The band gap and formation energy of crystals of space group C2

For this exercise, the band gap and formation energy of 10 crystals of space group C2 were calculated with PBEsol, using GPAW, and collected in the table below. Unlike the other columns, the mean atomic mass was not calculated but taken from the chemical formula.

```
crystal        band gap (eV)  formation energy (eV/atom)  mean atomic mass (u)
LuBiSb                  0.00                       -0.54                168.57
TaNb3N4                 0.00                       -1.36                 64.46
Co3W2Mo3                0.00                        0.18                104.04
AlGaInSb2As             0.22                       -0.16                 88.33
CdHgSnSe2S2             0.77                       -0.38                 93.40
Al3InCd2Se8             1.65                       -0.71                 75.17
TiSnO4                  2.36                       -2.16                 38.43
Sc2TaNbGe4O16           2.97                       -2.43                 37.93
Si3TeO8                 3.85                       -2.29                 28.32
Si3SeO8                 3.94                       -2.16                 24.27
```

- We split the table into the 4 crystals that contain oxygen and the others. The mean band gap was 3.28 eV for the first group and 0.44 eV for the second.
- Crystals with a higher mean atomic mass mostly had a smaller band gap, though the tendency was not strict.
- This did not hold for CdHgSnSe2S2 and TaNb3N4. Although the mean atomic mass was higher for CdHgSnSe2S2 (93.40 u) than for TaNb3N4 (64.46 u), the band gap of CdHgSnSe2S2 (0.77 eV) was larger than that of TaNb3N4 (0.00 eV).